## Mean nearest-neighbour distance, formation energy and Fermi velocity in a set of crystals that contain gold

The table below gives the mean nearest-neighbour distance, formation energy and Fermi velocity of 7 crystals that contain gold, calculated with PBEsol in VASP 6.6.1. Unlike the other columns, the mean atomic mass is taken from the formula rather than from the calculations.

```
crystal   structure  mean nearest-neighbour distance (Å)  formation energy (eV/atom)  mean atomic mass (u)  mean Fermi velocity (×10⁵ m/s)
CuAu2Bi     Heusler                                 2.90                        0.20                166.62                            8.24
AuSn           R-3m                                 2.83                       -0.15                157.84                           13.51
AuPd      NiAs type                                 2.66                        0.41                151.69                            3.30
YInAu2      Heusler                                 2.98                       -0.74                149.42                            8.36
CuAu      CsCl type                                 2.64                       -0.05                130.26                           12.48
ScZrGaAu      F-43m                                 2.91                       -0.57                100.72                            1.88
InAuO2         R-3m                                 2.07                       -1.04                 85.95                            1.92
```

Taken as a whole, the table suggests that a higher formation energy usually accompanies a higher mean atomic mass. An exception is CuAu2Bi compared with AuPd: although the mean atomic mass of CuAu2Bi is higher (166.62 u against 151.69 u), its formation energy is lower (0.20 eV/atom against 0.41 eV/atom). The highest formation energy in the table belongs to AuPd (0.41 eV/atom). The lowest formation energy belongs to InAuO2 (-1.04 eV/atom).